## Table of band gap and maximum zone-centre phonon frequency without LO shift for crystals of space group I-4m2

We ran PBEsol calculations in VASP for 20 crystals of space group I-4m2, and the table gives their band gap and maximum zone-centre phonon frequency without LO shift.

\begin{tabular}{lrr}
\hline
crystal & band gap (eV) & max. phonon at Γ, no LO shift (cm⁻¹) \\
\hline
MgZn2Se3 & 1.569 & 320.3 \\
Cd3Se2S & 0.607 & 257.8 \\
Zn5TeS4 & 1.013 & 318.4 \\
ZnCd2S3 & 1.223 & 304.1 \\
In3SbP2 & 0.000 & 298.8 \\
AlIn2SbAs2 & 0.000 & 323.5 \\
Al4GaSb2As3 & 0.640 & 360.4 \\
Si4GeSn & 0.180 & 461.7 \\
Mg3Te2Se & 2.088 & 294.6 \\
Si2GeC3 & 1.319 & 845.9 \\
Zn3Be2Se4S & 1.887 & 540.9 \\
WMoC & 0.000 & 765.8 \\
Hf2SiPbO8 & 2.102 & 923.9 \\
Mg2ZnTe3 & 1.751 & 292.6 \\
Hg5Te3Se2 & 0.000 & 153.8 \\
MgZn2S3 & 2.388 & 385.4 \\
B5SbAs2P2 & 0.248 & 746.2 \\
AlIn2As3 & 0.270 & 342.0 \\
Zn2BeSe3 & 1.913 & 509.4 \\
CaZnNiP2 & 0.000 & 307.5 \\
\hline
\end{tabular}

The maximum zone-centre phonon frequency without LO shift ranges from 153.8 cm⁻¹ for Hg5Te3Se2 up to 923.9 cm⁻¹ for Hf2SiPbO8. We see no clear relation between the maximum zone-centre phonon frequency without LO shift and the band gap here. A mean maximum zone-centre phonon frequency without LO shift of 743.8 cm⁻¹ holds for the 3 crystals that contain silicon, compared with 383.6 cm⁻¹ for the others.